**Minimum direct gap, surface energy and ionisation energy across a set of films with (100) faces**

Each row of the table is one of 14 films with (100) faces, and the columns give the minimum direct gap, surface energy and ionisation energy. These numbers were not measured but calculated, with PBEsol in VASP.

```
crystal           crystal structure    film  minimum direct gap (eV)  surface energy (J/m²)  ionisation energy (eV)
KAg2SbTe4(100)                I-42m  11.0 Å                     0.59                  0.165                    4.72
Cd3Hg2Te5(100)                I-4m2   9.2 Å                     0.94                  0.225                    5.11
MgZnHgTe3(100)                 Imm2  11.2 Å                     1.19                  0.281                    5.20
Al2GaAs2P(100)                 Imm2   9.9 Å                     1.22                  0.826                    5.29
Ga2AsCl(100)                 Pmn2_1   8.0 Å                     1.25                  0.188                    5.29
NbNO(100)                    I4_1md   5.9 Å                     1.25                  0.878                    6.27
MgZn3O4(100)                   Imm2   3.5 Å                     1.63                  1.119                    5.50
Zn4CdSe5(100)                 I-4m2   8.1 Å                     1.66                  0.379                    5.63
MgZn2O3(100)                 Cmc2_1  14.6 Å                     1.72                  1.089                    6.41
Zn2HgSe3(100)                  Imm2   4.1 Å                     1.84                  0.263                    5.63
MgCd4Te3Se2(100)              I-4m2   4.5 Å                     1.84                  0.275                    5.40
LiInO2(100)                I4_1/amd   4.3 Å                     2.06                  0.785                    5.55
LaGaO3(100)                    Pnma  11.0 Å                     2.75                  1.187                    6.01
Ta2O5(100)                     Pmmn   3.8 Å                     3.03                  0.626                    6.77
```

In this table, a larger minimum direct gap mostly comes with a higher ionisation energy. We should read this as a tendency, since not every pair of crystals follows it. MgCd4Te3Se2(100) does not follow this pattern. Its minimum direct gap of 1.84 eV is larger than the 1.25 eV of NbNO(100), yet its ionisation energy, 5.40 eV, is lower than that of NbNO(100) (6.27 eV). A second exception appears when we compare LiInO2(100) with MgZn2O3(100). The minimum direct gap of LiInO2(100) is 2.06 eV, against 1.72 eV for MgZn2O3(100), yet its ionisation energy of 5.55 eV is lower than the 6.41 eV of MgZn2O3(100).